The following table gives calculated values for the band gaps of 7 crystals with the cubic perovskite structure. The calculations were carried out in CP2K 2026.2 with optB88-vdW. Before these calculations were made, the structures were relaxed with PBEsol. Only the mean atomic mass is not a calculated quantity here, as it follows from the formula.

| crystal | band gap (eV) | mean atomic mass (u) |
|---|---|---|
| BaTiO3 | 1.768 | 46.64 |
| CaHfO3 | 3.806 | 53.31 |
| BaZrO3 | 3.193 | 55.31 |
| HfGeO3 | 1.561 | 59.82 |
| SrHfO3 | 3.922 | 62.82 |
| BaHfS3 | 0.714 | 82.40 |
| HfPbO3 | 2.591 | 86.74 |

Knowing the band gap of a crystal in this table does not allow a reliable guess at its mean atomic mass. It is useful to divide the table into two groups. For the 3 crystals that contain barium, the mean band gap is 1.892 eV. For the other crystals it is 2.970 eV.